### Elastic constant C33, effective hole mass, elastic constant C12 and Poisson's ratio of crystals that contain tin

Below are the elastic constant C33, effective hole mass, elastic constant C12 and Poisson's ratio of 9 crystals that contain tin. Each value was computed with rev-vdW-DF2 in CP2K.

| crystal | structure | C33 (GPa) | hole mass (mₑ) | C12 (GPa) | Poisson's ratio |
|---|---|---|---|---|---|
| PtSnS4 | P-3m1 | 29.2 | 1.530 | 45 | 0.24 |
| PtSnS4 | P3m1 | 33.1 | 1.020 | 44 | 0.25 |
| HfSnS4 | P-3m1 | 40.2 | 0.751 | 30 | 0.24 |
| Pt2SnS6 | P-31m | 24.9 | 0.683 | 43 | 0.26 |
| SiSnC2 | P-6m2 | 25.5 | 0.589 | 206 | 0.35 |
| ZnSnS2 | R3m | 28.3 | 0.512 | 34 | 0.28 |
| KSnP | P6_3mc | 42.7 | 0.373 | 17 | 0.23 |
| GeSnS2 | R3m | 43.0 | 0.361 | 26 | 0.28 |
| K2Sn2SbP | P3m1 | 34.8 | 0.266 | 15 | 0.24 |

PtSnS4 (P-3m1) has the largest effective hole mass in the table (1.530 mₑ). The smallest effective hole mass is found for K2Sn2SbP (0.266 mₑ). In most of the table, where the effective hole mass is larger, the elastic constant C12 is higher as well. PtSnS4 (P3m1) and SiSnC2 run against this tendency. Although the effective hole mass of PtSnS4 (P3m1) is larger, 1.020 mₑ as against 0.589 mₑ, its elastic constant C12 (44 GPa) is lower than that of SiSnC2 (206 GPa). Of the crystals in the table, 3 contain platinum. Their mean effective hole mass is 1.078 mₑ, against 0.475 mₑ for the remaining crystals.